This table gives gap between filled and empty levels and maximum atomic spin moment for 8 point defects in crystals that contain lanthanum, all values calculated with PBEsol in VASP 6.6.1. The crystal structures were relaxed beforehand with PBE.

```
crystal,crystal structure,defect,gap between filled and empty levels (eV),max. spin moment of an atom (μB)
LaPO4,I4_1/amd,"Cl-doped, cell of 36 atoms",1.08,0.3
LaCl3,P6_3/m,"S-doped, cell of 24 atoms",0.57,0.5
LaTaO4,Cmc2_1,"P-doped, cell of 24 atoms",0.48,0.3
La2YAlO6,R-3,8.33% N,0.41,0.5
Ba2LaTaO6,R-3,8.33% N,0.26,0.5
LaYAl2O6,Imm2,"Hg-doped, cell of 40 atoms",0.11,0.2
LaYNb2O8,C2,"Nb interstitial, cell of 25 atoms",0.10,0.4
La4Ti3O12,R-3,"Hf-doped, cell of 38 atoms",0.00,0.3
```

The largest gap between filled and empty levels, 1.08 eV, belongs to Cl-doped LaPO4, the smallest, 0.00 eV, to Hf-doped La4Ti3O12. The gap between filled and empty levels of these crystals shows no clear dependence on their maximum atomic spin moment.